Screening results: maximum atomic spin moment and density of states near the Fermi level for crystals that contain iron

This table brings together the maximum atomic spin moment and density of states near the Fermi level of 15 crystals that contain iron. The numbers come from calculations with PBEsol in GPAW with local orbitals. The mean atomic mass in the table is not a calculated result but follows directly from each formula.

| crystal | structure | mean atomic mass (u) | max. spin moment of an atom (μB) | DOS within 0.2 eV of the Fermi level (states/eV per atom) |
|---|---|---|---|---|
| Fe2BiPO6 | R3m | 44.8 | 3.40 | 0.35 |
| Fe2BiAsO6 | R3 | 49.2 | 3.49 | 0.40 |
| Li3Fe3Se4 | Cm | 50.4 | 2.64 | 0.89 |
| Fe2BiSbO6 | R3 | 53.8 | 3.50 | 0.43 |
| Fe5Co3 | C2/m | 57.0 | 2.49 | 0.83 |
| FeCo | Cmmm | 57.4 | 2.45 | 0.99 |
| FeCo3 | Cu3Au type | 58.2 | 2.38 | 1.23 |
| GaFe3 | P6_3/mmc | 59.3 | 2.03 | 0.82 |
| FeRuBi2O6 | C2/m | 67.1 | 2.98 | 0.66 |
| SrZrFe4Ge4 | C2/m | 69.3 | 1.86 | 0.65 |
| Fe3Sn | Fm-3m | 71.6 | 2.51 | 0.85 |
| Fe3Cu3Sb2 | P-4m2 | 75.2 | 2.34 | 0.76 |
| SrHfFe4Ge4 | C2/m | 78.0 | 1.85 | 0.65 |
| Fe2TeSe | Pmmn | 79.6 | 1.58 | 1.02 |
| FeBiI | Pmn2_1 | 130.6 | 1.86 | 0.79 |

Crystals with a higher mean atomic mass mostly have a smaller maximum atomic spin moment, though the trend is not strict. Compare FeRuBi2O6 with Fe5Co3: the mean atomic mass is higher for FeRuBi2O6 (67.1 u against 57.0 u), while the maximum atomic spin moment is larger (2.98 μB against 2.49 μB).

At the top of the range, the maximum atomic spin moment of Fe2BiSbO6 is largest, at 3.50 μB. At the bottom sits Fe2TeSe, with 1.58 μB. The mean maximum atomic spin moment is 3.34 μB among the 4 crystals that contain oxygen and 2.18 μB among the rest.